This page lists the energy above the bulk, ionisation energy and electron affinity of 14 single layers. I calculated all values with r2SCAN+rVV10 in the unnamed plane-wave code.

```
crystal   energy above the bulk (J/m²)  ionisation energy (eV)  electron affinity (eV)
SiSbTe3                           0.28                   5.128                    3.80
Ag2WSe4                           0.31                   5.311                    3.99
Ga3SeS2                           0.25                   6.282                    3.54
MoTe2                             0.36                   5.075                    3.90
MoSe2                             0.36                   5.583                    4.01
VCrP2Se8                          0.28                   5.405                    5.14
InTe                              0.23                   5.698                    3.73
ZrSnS4                            0.27                   6.927                    6.28
HfBrN                             0.23                   6.391                    3.86
PbI2                              0.18                   6.620                    3.67
Tl2O                              0.37                   5.065                    3.90
HfTi2Se6                          0.33                   5.475                    5.38
SnTe                              0.46                   4.219                    3.28
MoS2                              0.36                   6.163                    4.40
```

Sorting by energy above the bulk puts the crystals roughly, but not exactly, in order of falling ionisation energy. MoS2 does not fit the trend. Compared with SiSbTe3, its energy above the bulk is higher (0.36 J/m² against 0.28 J/m²), while its ionisation energy is higher (6.163 eV against 5.128 eV). MoSe2 and Ag2WSe4 likewise do not fit. Of the two, MoSe2 has the higher energy above the bulk, 0.36 J/m² as opposed to 0.31 J/m², yet I get an ionisation energy of 5.583 eV for MoSe2, which is higher than the 5.311 eV of Ag2WSe4. The highest energy above the bulk in the table belongs to SnTe (0.46 J/m²), the lowest to PbI2 (0.18 J/m²).